**Shear modulus and elastic constant C13 of crystals that contain sodium**

I calculated the shear modulus and elastic constant C13 of 8 crystals that contain sodium with PBEsol, running the unnamed code, and set out the values in the table below.

| crystal | structure | shear modulus (GPa) | C13 (GPa) |
|---|---|---|---|
| NaInS2 | R-3m | 31 | 26.1 |
| NaAgTe | P4/nmm | 13 | 24.2 |
| Na5BrCl4 | I4/mmm | 14 | 10.9 |
| NaScNCl | R3m | 45 | 25.3 |
| Na3CrI6 | P-31c | 5 | 9.8 |
| Na2BeSnS4 | I-4 | 12 | 30.9 |
| NaLiS2 | P6_3/mmc | 7 | 5.9 |
| NaZr2BiO6 | R3 | 62 | 66.5 |

There is a tendency, though not a strict one, for the shear modulus to increase with the elastic constant C13. A counterexample: Na2BeSnS4 (elastic constant C13 30.9 GPa, shear modulus 12 GPa) and Na5BrCl4 (elastic constant C13 10.9 GPa, shear modulus 14 GPa). The elastic constant C13 of Na2BeSnS4 is higher, yet its shear modulus is lower. No crystal in the table exceeds NaZr2BiO6 in shear modulus (62 GPa), and none falls below Na3CrI6 (5 GPa).